Covered here: 9 films that contain mercury, each with its minimum direct gap and electron affinity as calculated by r2SCAN in VASP.

| crystal | crystal structure | film | minimum direct gap (eV) | electron affinity (eV) |
|---|---|---|---|---|
| Mg2Hg2SeS3(11-20) | R3m | 10.5 Å | 1.74 | 4.345 |
| Zn2Cd2HgS5(11-20) | R3m | 6.0 Å | 2.25 | 3.980 |
| HgP4(010) | P2_1/c | 7.8 Å | 0.82 | 4.448 |
| ZnHg4Te5(11-20) | R3m | 4.5 Å | 1.72 | 3.603 |
| HgCdTe2(11-20) | R3m | 4.7 Å | 1.90 | 3.511 |
| MgHg2Te2S(11-20) | P3m1 | 6.7 Å | 1.37 | 4.190 |
| Mg4HgTe5(100) | I-4 | 5.1 Å | 2.37 | 3.558 |
| Cd2HgS3(11-20) | P3m1 | 4.1 Å | 2.09 | 3.942 |
| Mg2Cd2HgTeSe4(100) | C2 | 4.8 Å | 1.63 | 4.272 |

- Mg4HgTe5(100) has the largest minimum direct gap in the table, at 2.37 eV, and HgP4(010) the smallest, at 0.82 eV.
- As a rule, though not always, the entries with a larger minimum direct gap show a smaller electron affinity.
- For Mg2Hg2SeS3(11-20) (minimum direct gap 1.74 eV, electron affinity 4.345 eV) and MgHg2Te2S(11-20) (minimum direct gap 1.37 eV, electron affinity 4.190 eV), the tendency fails: the larger minimum direct gap belongs to Mg2Hg2SeS3(11-20), yet its electron affinity is larger.
- Also against the trend: Zn2Cd2HgS5(11-20) has a larger minimum direct gap than ZnHg4Te5(11-20) (2.25 eV vs. 1.72 eV) but a larger electron affinity (3.980 eV vs. 3.603 eV).